Listed below are 15 crystals that contain iron together with their volume per atom, shear modulus and Poisson's ratio. These values were obtained from calculations with PET-OMat-S performed in UPET.

| crystal | volume per atom (Å³) | shear modulus (GPa) | Poisson's ratio |
|---|---|---|---|
| La4Al3FeO12 (Im-3m) | 11.15 | 117.03 | 0.23 |
| AlFe2Si (Heusler) | 11.00 | 113.48 | 0.27 |
| FeCoO3 (R-3) | 9.59 | 99.38 | 0.28 |
| FeCoNi2 (Pmma) | 10.98 | 93.25 | 0.28 |
| MnFe2Pd3 (P2/m) | 14.20 | 66.11 | 0.29 |
| Fe5SnB2 (I4/mcm) | 11.42 | 74.03 | 0.29 |
| VMn3Fe4Co4Si4 (P-43m) | 11.08 | 100.77 | 0.29 |
| AlFe (CsCl type) | 11.88 | 78.03 | 0.30 |
| MnFe2 (Fmmm) | 11.23 | 78.76 | 0.30 |
| Mn2Fe3 (C2/m) | 11.23 | 75.12 | 0.31 |
| MnFe2Ge (Heusler) | 11.46 | 101.01 | 0.31 |
| NbFeBi (half-Heusler) | 18.84 | 66.30 | 0.32 |
| TaFe3 (Fm-3m) | 12.91 | 69.67 | 0.33 |
| FePtB2 (Pmc2_1) | 9.45 | 61.16 | 0.37 |
| AlFe2Co (P4/mmm) | 11.90 | 38.97 | 0.38 |

The Poisson's ratio ranged from 0.23 for La4Al3FeO12 to 0.38 for AlFe2Co. Crystals with a higher shear modulus generally had a lower Poisson's ratio.

An exception to this tendency was MnFe2Ge: its shear modulus was higher than that of MnFe2Pd3 (101.01 GPa against 66.11 GPa), yet its Poisson's ratio was higher (0.31 against 0.29). The tendency was also broken by MnFe2, whose shear modulus of 78.76 GPa was higher than the 74.03 GPa of Fe5SnB2, even though its Poisson's ratio was higher, at 0.30 compared with 0.29 for Fe5SnB2.